# Maximum atomic spin moment and gap between filled and empty levels for a set of point defects in crystals that contain aluminium

The calculations used r2SCAN in the unnamed code and cover 7 point defects in crystals that contain aluminium. For each, the table gives the maximum atomic spin moment and gap between filled and empty levels. All structures were first relaxed with PBE, a method other than the one used here.

| crystal | crystal structure | defect | max. spin moment of an atom (μB) | gap between filled and empty levels (eV) |
|---|---|---|---|---|
| LaYAl2O6 | R32 | Sn-doped, cell of 40 atoms | 0.1 | 0.67 |
| Sc3AlGa2N6 | Cm | C-doped, cell of 36 atoms | 0.4 | 0.56 |
| Y2AlGa2InN6 | P1 | N vacancy (site 6 of 6), cell of 35 atoms | 0.1 | 0.44 |
| ScAlMgO4 | R3m | Cd-doped, cell of 28 atoms | 0.3 | 0.06 |
| GaAlN2 | P3m1 | 12.5% Mn, +2% biaxial strain in the (0001) plane | 3.2 | 0.03 |
| AlN | zinc blende | Si-doped, cell of 54 atoms | 0.2 | 0.00 |
| Al3In2As5 | C2 | Pb-doped, cell of 30 atoms | 0.1 | 0.00 |

We find no clear link between the maximum atomic spin moment and the gap between filled and empty levels in this set.